The following table gives the band gaps of 11 crystals that contain indium, as calculated in VASP 6.6.1 with B3LYP. The calculations were performed on crystal structures previously relaxed with PBEsol. The mean atomic mass in the table is not a result of the calculations. It follows directly from the formula.

```json
[
  {"crystal": "YAlIn2O6", "structure": "R3", "band gap (eV)": 4.59, "mean atomic mass (u)": 44.2},
  {"crystal": "AlGa2In3N6", "structure": "P31m", "band gap (eV)": 2.13, "mean atomic mass (u)": 49.6},
  {"crystal": "ScInN2", "structure": "R-3m", "band gap (eV)": 3.50, "mean atomic mass (u)": 46.9},
  {"crystal": "In2Si2O7", "structure": "C2/m", "band gap (eV)": 5.03, "mean atomic mass (u)": 36.2},
  {"crystal": "AlGaIn4N6", "structure": "Pm", "band gap (eV)": 1.63, "mean atomic mass (u)": 53.3},
  {"crystal": "YSc2In3N6", "structure": "Cm", "band gap (eV)": 2.88, "mean atomic mass (u)": 50.6},
  {"crystal": "YInN2", "structure": "R-3m", "band gap (eV)": 3.23, "mean atomic mass (u)": 57.9},
  {"crystal": "Sc2InN3", "structure": "C2/m", "band gap (eV)": 2.34, "mean atomic mass (u)": 41.1},
  {"crystal": "AlIn2As3", "structure": "P3m1", "band gap (eV)": 1.45, "mean atomic mass (u)": 80.2},
  {"crystal": "Al5In3Sb2As2P4", "structure": "Cm", "band gap (eV)": 1.69, "mean atomic mass (u)": 62.3},
  {"crystal": "AlIn2N3", "structure": "P3m1", "band gap (eV)": 1.87, "mean atomic mass (u)": 49.8}
]
```

In most cases, a larger band gap goes together with a lower mean atomic mass. One exception: YInN2 has a larger band gap than AlGa2In3N6 (3.23 eV against 2.13 eV), while the mean atomic mass of YInN2 is higher (57.9 u against 49.6 u). The same departure from the tendency is seen for ScInN2 relative to Sc2InN3. ScInN2 has a larger band gap, 3.50 eV as opposed to 2.34 eV. Its mean atomic mass is nevertheless higher, at 46.9 u compared with 41.1 u for Sc2InN3.